What follows is a table of electron affinity, surface energy and minimum direct gap for 7 films with (010) faces that contain phosphorus, all of it calculated with r2SCAN in VASP.

| crystal | crystal structure | film | electron affinity (eV) | surface energy (J/m²) | minimum direct gap (eV) |
|---|---|---|---|---|---|
| HgP4(010) | P2_1/c | 7.8 Å | 4.4 | 0.766 | 0.82 |
| Al3AsP2(010) | Imm2 | 17.6 Å | 4.4 | 1.039 | 1.87 |
| AlIn2P3(010) | Cc | 7.0 Å | 3.7 | 0.705 | 1.88 |
| Al2GaAs2P(010) | Imm2 | 17.8 Å | 4.2 | 0.893 | 1.93 |
| AlGa3P2N2(010) | Cm | 7.0 Å | 3.6 | 0.931 | 2.01 |
| Na3PN2O6(010) | Imm2 | 10.5 Å | 2.8 | 0.253 | 2.80 |
| Al2PN(010) | Cm | 15.6 Å | 2.9 | 1.049 | 2.97 |

As a rule of thumb, the electron affinity and the minimum direct gap pull in opposite directions here: where the electron affinity is larger, the minimum direct gap tends to be smaller. The rule does not hold for Al2GaAs2P(010) compared with AlIn2P3(010). Its electron affinity is larger (4.2 eV versus 3.7 eV), but its minimum direct gap is larger (1.93 eV versus 1.88 eV).